Results for crystals that contain boron: density and formation energy

The table below covers 15 crystals that contain boron. Its columns give the density and formation energy. None of these values was measured. They come from SevenNet-0 calculations in SevenNet 0.13.0. The mean atomic mass is not a calculated result. It follows from the formula.

| crystal | structure | density (g/cm³) | formation energy (eV/atom) | mean atomic mass (u) |
|---|---|---|---|---|
| CuBSe2 | I-42d | 5.6 | -0.143 | 58 |
| CeB2C2 | P4/mbm | 5.7 | -0.505 | 37 |
| InCu2BS4 | I-4 | 4.5 | -0.408 | 48 |
| Ag4B3C | P-6m2 | 7.8 | 0.394 | 59 |
| Al2GaBP4 | P3m1 | 2.9 | -0.356 | 32 |
| AlBP2 | P-4m2 | 2.6 | -0.302 | 25 |
| B2PN | R3m | 3.2 | -0.331 | 17 |
| ScBP2 | Amm2 | 3.1 | -0.448 | 29 |
| Cr2MoB12 | Immm | 4.7 | -0.285 | 22 |
| GaIn2BN4 | Pm | 6.3 | -0.088 | 46 |
| VB | Cmcm | 5.6 | -0.865 | 31 |
| FeNiB2 | Pmc2_1 | 7.2 | -0.319 | 34 |
| BC2N | P222_1 | 3.4 | -0.191 | 12 |
| Fe3CoB4 | Pm | 7.1 | -0.423 | 34 |
| HfCoB | P-62m | 11.6 | -0.699 | 83 |

Sort the crystals by the formation energy, and the density shows no clear pattern. Among the crystals that contain carbon, 3 in all, the mean formation energy is -0.101 eV/atom. Among the others it is -0.389 eV/atom. A calculated crystal is not always a real one. Calculations of this kind do not show whether all of these can be made, and some exist only on paper.